## Worked example: band gap, electron affinity and ionisation energy of films that contain arsenic

The table below lists the band gap, electron affinity and ionisation energy of 9 films that contain arsenic, all calculated with PBE in CP2K 2026.2. All geometries were taken from earlier relaxations with PBEsol.

```
crystal,crystal structure,film,band gap (eV),electron affinity (eV),ionisation energy (eV)
Al2InAsP2(11-20),P3m1,6.0 Å,0.4,5.0,5.46
GaIn4As4P(010),Imm2,6.3 Å,0.2,4.6,4.73
GaInAs2(11-20),R3m,6.2 Å,0.3,4.5,4.82
In3As2N(11-20),P3m1,8.1 Å,0.5,4.4,4.98
Al6Sb3As2P(010),Cm,18.7 Å,0.5,4.4,4.82
GaIn3As2P2(010),Cm,8.3 Å,1.2,3.9,5.15
Ga5As3P2(11-20),R3m,7.9 Å,1.1,3.9,4.99
In2AsP(11-20),R3m,4.2 Å,1.7,3.6,5.31
BaSrHgAs2(11-20),P3m1,4.6 Å,0.8,3.1,3.90
```

At one end of the range of band gaps stands In2AsP(11-20), with 1.7 eV. At the other end is GaIn4As4P(010), with 0.2 eV. The electron affinity and the band gap broadly move in opposite directions: the crystals with a larger electron affinity are, for the most part, those with a smaller band gap. Compare GaIn3As2P2(010) with BaSrHgAs2(11-20): GaIn3As2P2(010) has the larger electron affinity, 3.9 eV as against 3.1 eV, and yet its band gap (1.2 eV) is larger than that of BaSrHgAs2(11-20) (0.8 eV).